Calculated values of change in volume per atom and distance to the site's neighbours for 7 lead-doped crystals that contain tellurium are collected in the table. The calculations used PBE+D3(BJ) in VASP.

\begin{tabular}{lrrrr}
\hline
crystal & crystal structure & defect & change in volume (\%) & mean distance to neighbours (Å) \\
\hline
GaIn3Te4 & P3m1 & Pb-doped, cell of 32 atoms & 0.566 & 2.9896 \\
BiSbTe2 & P3m1 & Pb-doped, cell of 36 atoms & 0.481 & 3.0266 \\
Sb2TeSe2 & R-3m & Pb-doped, cell of 35 atoms & 0.413 & 3.1024 \\
BiSbTe2S & R3m & Pb-doped, cell of 35 atoms & 0.242 & 3.0576 \\
Sb2Te3 & R-3m & Pb-doped, −1\% biaxial strain in the (0001) plane, cell of 35 atoms & -0.103 & 3.1786 \\
Bi3SbTe6 & Cm & Pb-doped, cell of 30 atoms & -0.353 & 3.1978 \\
Bi2Sb2Te5Se & P-1 & Pb-doped, cell of 30 atoms & -0.689 & 3.1386 \\
\hline
\end{tabular}

Pb-doped GaIn3Te4 shows the largest change in volume per atom here (0.566 %), Pb-doped Bi2Sb2Te5Se the smallest (-0.689 %). As a rule, a larger change in volume per atom goes with a smaller distance to the site's neighbours in this table. Compare Pb-doped Sb2TeSe2 with Pb-doped BiSbTe2S: Pb-doped Sb2TeSe2 has the larger change in volume per atom, 0.413 % against 0.242 %, and still its distance to the site's neighbours (3.1024 Å) is larger than that of Pb-doped BiSbTe2S (3.0576 Å).